Calculated formation energy and mean nearest-neighbour distance of crystals that contain molybdenum

Calculations with SevenNet-l3i5 in SevenNet gave the formation energy and mean nearest-neighbour distance shown here. The set covers 17 crystals that contain molybdenum. The column of mean atomic mass needs no calculation. The formula fixes it.

\begin{tabular}{lrrrr}
\hline
crystal & structure & formation energy (eV/atom) & mean atomic mass (u) & mean nearest-neighbour distance (Å) \\
\hline
RuMo7 & Im-3m & 0.0172 & 96.59 & 2.74 \\
MoP2 & Cmc2\_1 & -0.5650 & 52.63 & 2.28 \\
MoC & NiAs type & -0.0063 & 53.98 & 2.20 \\
Zr3WMo2N6 & P3m1 & -0.8062 & 61.12 & 2.23 \\
FeCo3Pt3Mo & Pmm2 & -0.1464 & 114.23 & 2.56 \\
ScVMo2 & P2/m & 0.0890 & 71.95 & 2.71 \\
GaMo3 & Pm-3n & -0.2044 & 89.39 & 2.56 \\
MnMo & R-3m & 0.2394 & 75.44 & 2.63 \\
TiMoCN & P4/mmm & -0.7107 & 42.46 & 2.14 \\
TiCo4Mo & F-43m & -0.2287 & 63.26 & 2.48 \\
Ta2W2Mo2As5P & Cm & -0.2993 & 110.59 & 2.55 \\
Ta2Co9Mo & R3m & -0.2054 & 82.35 & 2.48 \\
RuMoCN & P6\_3mc & 0.2086 & 55.76 & 2.04 \\
Hf3CrMo2N6 & P3m1 & -0.8954 & 71.95 & 2.19 \\
Zn3MoN4 & Pmn2\_1 & -0.2266 & 43.51 & 1.94 \\
PtMo & P-3m1 & 0.0492 & 145.52 & 2.78 \\
VMoN2 & P-6m2 & -0.6465 & 43.73 & 2.08 \\
\hline
\end{tabular}

Top of the range in mean nearest-neighbour distance: PtMo, 2.78 Å. Bottom: Zn3MoN4, 1.94 Å. In most cases, where the mean atomic mass is higher, the mean nearest-neighbour distance is larger. The trend fails for Ta2W2Mo2As5P against ScVMo2. Mean atomic mass: 110.59 u and 71.95 u. Mean nearest-neighbour distance: 2.55 Å and 2.71 Å. The mean nearest-neighbour distance of Ta2W2Mo2As5P is smaller despite the higher mean atomic mass.